Listed are 12 crystals of three elements together with their volume per atom, density and bulk modulus. The values were calculated in CP2K 2026.2 with PBE.

```
crystal   structure  volume per atom (Å³)  density (g/cm³)  bulk modulus (GPa)
Y2Te2S        P-6m2                  34.2             4.52                  48
LaYCl6          P-6                  25.8             3.54                  35
Al4SbAs3      P-43m                  25.2             3.74                  61
MnCdS2        P-3m1                  19.5             4.93                  76
WSiAs        P4/nmm                  15.7            10.14                 168
Al2CuAg        P2/m                  15.5             6.04                  96
FeSeS      P2_12_12                  15.4             6.00                 126
SrCaH4       P4/nmm                  15.3             2.39                  39
WSiGe          I4mm                  14.6            10.81                 186
Al2CuRh        P2/m                  14.0             6.54                 141
TaSbO4         Cmmm                  14.0             7.26                 148
Sc3In2N5     I4/mmm                  12.2             5.91                 181
```

Of all entries, the bulk modulus is highest for WSiGe and lowest for LaYCl6, the values being 186 GPa and 35 GPa respectively. The density and the bulk modulus tend to increase together: where the density is higher, the bulk modulus is mostly higher too. Al2CuRh and Sc3In2N5 illustrate that the relation is not strict: Al2CuRh has the higher density of the two (6.54 g/cm³ against 5.91 g/cm³), yet the lower bulk modulus (141 GPa against 181 GPa).